Calculated maximum gap near the Fermi level and change in volume per atom of point defects in crystals that contain niobium

We computed the maximum gap near the Fermi level and change in volume per atom of 16 point defects in crystals that contain niobium at the PBEsol level in the unnamed plane-wave code, and the table gathers the values.

```
crystal    crystal structure                      defect  max. gap near the Fermi level (eV)  change in volume (%)
Ba3Nb2O8                R-3m                     3.12% S                                4.04                 1.740
KLi4NbO5                 P-1   W-doped, cell of 44 atoms                                3.56                -0.282
Li2TaNbO6                 R3  Ti-doped, cell of 40 atoms                                3.40                -0.500
NbAlO4                  Pnc2  Si-doped, cell of 24 atoms                                2.72                -1.291
Nb2O5                   C2/c  Sb-doped, cell of 42 atoms                                2.65                -0.219
LiNb3O8                 Cmcm  Pb-doped, cell of 48 atoms                                2.48                -0.657
YNbO4                   P2/c                     6.25% N                                2.17                 0.783
Li3NbS4                P-43m                    16.7% Ga                                1.81                 5.415
KNbO3                   P4mm  Sr-doped, cell of 40 atoms                                1.68                -0.967
Li2NbBiO6                R-3                    14.3% Sn                                1.61                -0.350
LiNbO2              P6_3/mmc  Se-doped, cell of 32 atoms                                1.50                 6.204
Ta3NbN4O4                 Cm  Mo-doped, cell of 48 atoms                                1.44                -0.280
HfNb3O6                  R-3  Zr-doped, cell of 40 atoms                                0.97                 0.130
NbTl3S4                I-43m                    16.7% Hg                                0.93                -3.124
NbAu3Te4               P-43m  As-doped, cell of 32 atoms                                0.91                -0.730
NbCu3S4                P-43m                      25% Cl                                0.69                 0.761
```

The change in volume per atom and the maximum gap near the Fermi level do not appear to be related in any systematic way here.